### Calculated maximum gap near the Fermi level and substitution energy for gallium-doped crystals

For 7 gallium-doped crystals I calculated the maximum gap near the Fermi level and substitution energy with r2SCAN in VASP. The results are in the table that follows.

```
crystal,crystal structure,defect,max. gap near the Fermi level (eV),substitution energy (eV)
CdCu2GeSe4,I-42m,"Ga-doped, cell of 32 atoms",0.27,-0.854
Cs2PtI6,Fm-3m,"Ga-doped, cell of 36 atoms",0.61,-0.211
Mg2Zn2Hg3Te7,Cm,"Ga-doped, cell of 28 atoms",0.62,1.018
BeCdSn2P4,I-4,"Ga-doped, cell of 32 atoms",1.20,-0.053
Ba2In2O5,Ima2,"Ga-doped, cell of 36 atoms",1.47,-0.146
AlAgO2,R-3m,"Ga-doped, cell of 28 atoms",1.77,3.209
GeC,P3m1,"Ga-doped, cell of 30 atoms",2.03,0.890
```

The data show a positive link between maximum gap near the Fermi level and substitution energy, although some crystals may not follow it. An example against the trend: Ga-doped Ba2In2O5 has a larger maximum gap near the Fermi level than Ga-doped Mg2Zn2Hg3Te7, 1.47 eV compared with 0.62 eV, and still a lower substitution energy, -0.146 eV compared with 1.018 eV. Of all entries, Ga-doped GeC shows the largest maximum gap near the Fermi level (2.03 eV), while Ga-doped CdCu2GeSe4 shows the smallest maximum gap near the Fermi level (0.27 eV).